## Results for films that contain lithium: band gap and ionisation energy

Listed here are the band gap and ionisation energy of 6 films that contain lithium. Each value was computed with rSCAN in GPAW 26.7.0. The crystal structures used here were relaxed beforehand with PBEsol.

| crystal | crystal structure | film | band gap (eV) | ionisation energy (eV) |
|---|---|---|---|---|
| LiCl(110) | rock salt | 12.6 Å | 5.82 | 7.042 |
| LiAlO2(001) | P4_12_12 | 9.4 Å | 4.49 | 6.685 |
| LiSbBr2F2(100) | Pmn2_1 | 7.8 Å | 3.52 | 7.001 |
| LiH(110) | rock salt | 9.8 Å | 3.40 | 4.486 |
| BaLiTeF(100) | P4/nmm | 4.5 Å | 2.56 | 5.052 |
| LiGaS2(10-10) | P-3m1 | 18.3 Å | 1.70 | 6.669 |

LiCl(110) has the highest ionisation energy in the table, 7.042 eV. LiH(110) has the lowest ionisation energy, 4.486 eV. Where the ionisation energy is higher, the band gap is mostly larger as well. LiGaS2(10-10) and LiH(110) go against this. The ionisation energy of LiGaS2(10-10) is higher, 6.669 eV against 4.486 eV. Yet its band gap is smaller, 1.70 eV against 3.40 eV. The ionisation energy of LiCl(110) (7.042 eV) is close to that of LiSbBr2F2(100) (7.001 eV). The band gap, though, is 5.82 eV for LiCl(110) and 3.52 eV for LiSbBr2F2(100).